Calculated density of states near the Fermi level, Fermi velocity and net spin moment per atom of crystals of the Cu3Au type that contain iron

Using r2SCAN as implemented in GPAW, we obtain the density of states near the Fermi level, Fermi velocity and net spin moment per atom of 7 crystals of the Cu3Au type that contain iron, shown in the table. All crystal structures are relaxed beforehand with PBEsol. Only the mean atomic mass derives from the formula itself, not from the calculations.

```
crystal  mean atomic mass (u)  DOS within 0.2 eV of the Fermi level (states/eV per atom)  mean Fermi velocity (×10⁵ m/s)  net moment per atom (μB)
AlFe3                      49                                                       0.36                           3.644                      1.79
Fe3Ge                      60                                                       0.48                           4.695                      1.87
Fe3Sb                      72                                                       0.49                           4.922                      2.01
FeNi3                      58                                                       0.56                           4.028                      1.32
Fe3Si                      49                                                       0.60                           3.907                      1.78
FePt3                     160                                                       0.70                           4.387                      1.16
Fe3Pt                      91                                                       0.94                           3.310                      2.28
```

The net spin moment per atom ranges from 1.16 μB for FePt3 to 2.28 μB for Fe3Pt. Across the table, the net spin moment per atom does not follow the mean atomic mass in any clear way.